## Computed formation energies of crystals that contain tellurium

We calculated formation energies for 13 crystals that contain tellurium with rev-vdW-DF2 in Quantum ESPRESSO 7.5, and the results are collected in the table below. Mean atomic mass is listed for reference only. It comes from the formula, not from the calculations.

```
crystal        structure  mean atomic mass (u)  formation energy (eV/atom)
SnBiSbTe4         P2_1/m                   137                     -0.2135
Re4Te5Se3             Pm                   135                      0.0397
GeBi2Te3S            R3m                   129                     -0.2241
TaMo3Te8            Imm2                   124                     -0.2364
SnTe           NiAs type                   123                     -0.2553
TaMoTe3Se          P-3m1                   123                     -0.3293
W3MoTe4Se4            Cm                   123                     -0.3125
TaPtTe2S2           P2/m                   116                     -0.4656
ScInGe2Sb2Te8        R3m                   112                     -0.3271
Hf2MoTe3S3            Cm                   104                     -0.9453
Mo5Te4Se6           P3m1                    98                     -0.2785
WMo3Te3Se3S2          Pm                    96                     -0.5365
Sc2Te2Se            R-3m                    85                     -1.4032
```

The highest formation energy in the table belongs to Re4Te5Se3, at 0.0397 eV/atom, and the lowest to Sc2Te2Se, at -1.4032 eV/atom. In most cases a higher mean atomic mass goes along with a higher formation energy. Compare TaMoTe3Se with Mo5Te4Se6: TaMoTe3Se has the higher mean atomic mass, 123 u against 98 u, and still its formation energy is lower, -0.3293 eV/atom against -0.2785 eV/atom.